## Properties of crystals of three elements: longitudinal speed of sound and elastic constant C12

The table lists the longitudinal speed of sound and elastic constant C12 of 15 crystals of three elements, as calculated with PET-OMAD-S+D3(BJ) in UPET 0.3.1.

| crystal | structure | longitudinal speed of sound (km/s) | C12 (GPa) |
|---|---|---|---|
| ZrRhAs | half-Heusler | 5.654 | 149 |
| Mg3TeSe2 | P6_3mc | 4.074 | 41 |
| Al4SbAs3 | R3m | 5.238 | 44 |
| Si3GeO8 | R-3 | 10.640 | 163 |
| Ga6InN7 | R3m | 6.799 | 114 |
| In2SbP | P3m1 | 3.817 | 43 |
| Ga4InN5 | I-4m2 | 6.684 | 67 |
| Zn5Te3Se2 | I-4m2 | 3.965 | 28 |
| AlGa4Sb5 | R3m | 4.023 | 36 |
| Zn7Se3S4 | R3m | 4.874 | 53 |
| Al5AsP4 | I-4 | 7.139 | 56 |
| BaTiO3 | cubic perovskite | 7.290 | 109 |
| Mg5Te3Se2 | I-4m2 | 3.892 | 29 |
| AlIn2P3 | P3m1 | 5.307 | 53 |
| Be2SeS | I-42d | 6.843 | 61 |

In general, the elastic constant C12 is higher where the longitudinal speed of sound is higher. Not all crystals follow this pattern. For Al5AsP4, the longitudinal speed of sound is 7.139 km/s and thus higher than the 5.654 km/s of ZrRhAs, while the elastic constant C12 of Al5AsP4 (56 GPa) is lower than that of ZrRhAs (149 GPa). The longitudinal speed of sound is highest for Si3GeO8 and lowest for In2SbP, with values of 10.640 km/s and 3.817 km/s respectively.